Below are the calculated mean nearest-neighbour distance, minimum optical phonon frequency, density and maximum zone-centre phonon frequency without LO shift of 17 crystals of four elements. The calculations used PET-OMat-S as implemented in UPET.

| crystal | mean nearest-neighbour distance (Å) | min. optical phonon at Γ (cm⁻¹) | density (g/cm³) | max. phonon at Γ, no LO shift (cm⁻¹) |
|---|---|---|---|---|
| Co2NiAuAs2 (P-62m) | 2.4199 | −82.29 | 10.328 | 264 |
| FeCo3Ni3Ge (P4mm) | 2.4799 | 140.18 | 8.959 | 279 |
| Ta2CrMoP4 (Pm) | 2.4509 | 105.92 | 8.757 | 423 |
| Nb4SbAsN2 (Pc) | 2.2770 | 63.15 | 7.750 | 650 |
| TiTaRu2Si4 (P2/m) | 2.4941 | 40.91 | 7.716 | 420 |
| La2AlBiO6 (I4/m) | 2.0706 | −181.16 | 7.262 | 691 |
| NbSiSnC (Cm) | 2.1834 | −77.80 | 6.293 | 755 |
| NbSiSnC (Pmm2) | 2.1480 | 69.78 | 6.043 | 799 |
| Zn2HgTe2S (P3m1) | 2.5655 | 23.04 | 5.980 | 281 |
| Be2HgTe2S (P3m1) | 2.3627 | 25.24 | 5.902 | 573 |
| Y2AlFeO6 (P4/mmm) | 2.0157 | −135.23 | 5.624 | 810 |
| ZrTi2MoSi4 (Pmmm) | 2.5865 | −123.62 | 5.271 | 404 |
| YSc2GaN4 (I-4m2) | 2.2458 | −154.83 | 5.212 | 577 |
| YSc3GaN5 (R3m) | 2.2616 | 63.61 | 5.114 | 634 |
| Mg2Sn2PbS5 (I4/mmm) | 2.6427 | −103.78 | 4.707 | 324 |
| Mg7PbTe2Se6 (Amm2) | 2.6441 | 23.64 | 3.796 | 294 |
| Al2B3P2N3 (Cm) | 1.7175 | −138.22 | 3.107 | 955 |

In most pairs of crystals, the one with the higher maximum zone-centre phonon frequency without LO shift has the smaller mean nearest-neighbour distance. The comparison of ZrTi2MoSi4 with Co2NiAuAs2 runs against the tendency: the maximum zone-centre phonon frequency without LO shift of ZrTi2MoSi4 is higher (404 cm⁻¹ against 264 cm⁻¹), whereas its mean nearest-neighbour distance is larger (2.5865 Å against 2.4199 Å).

In the table of phonon frequencies below, a negative value stands for an imaginary frequency, which means that the structure is not stable in this form.